# Crystals with the rock-salt structure: mean nearest-neighbour distance and Fermi velocity

The workflow computed mean nearest-neighbour distance and Fermi velocity for 15 crystals with the rock-salt structure. It used rSCAN as the method and GPAW 26.7.0 as the program. The results are collected in the following table. Mean atomic masses are taken from the chemical formulas. They are not outputs of the calculations.

```
crystal  mean atomic mass (u)  mean nearest-neighbour distance (Å)  mean Fermi velocity (×10⁵ m/s)
TiN                        31                                2.117                             7.3
VC                         31                                2.074                             4.9
CuSe                       71                                2.555                             8.3
ZnSe                       72                                2.655                             4.6
GaAs                       72                                2.664                             9.3
InP                        73                                2.744                             7.1
YSe                        84                                2.876                             8.6
LaS                        85                                2.942                             7.3
CuTe                       96                                2.730                             9.5
CdSe                       96                                2.840                             3.2
YTe                       108                                3.081                             8.0
InSb                      118                                3.039                             9.9
InTe                      121                                3.114                             9.5
ScBi                      127                                3.008                             6.3
BiTe                      168                                3.238                            11.9
```

The mean atomic mass and the mean nearest-neighbour distance mostly rise together. Where the mean atomic mass is higher, the mean nearest-neighbour distance is usually larger too. Compare CuTe with YSe. The mean atomic mass is 96 u for CuTe and 84 u for YSe, so it is higher for CuTe. The mean nearest-neighbour distance is 2.730 Å for CuTe and 2.876 Å for YSe, which is smaller for CuTe. The largest mean nearest-neighbour distance in the table is that of BiTe, 3.238 Å. The smallest is that of VC, 2.074 Å.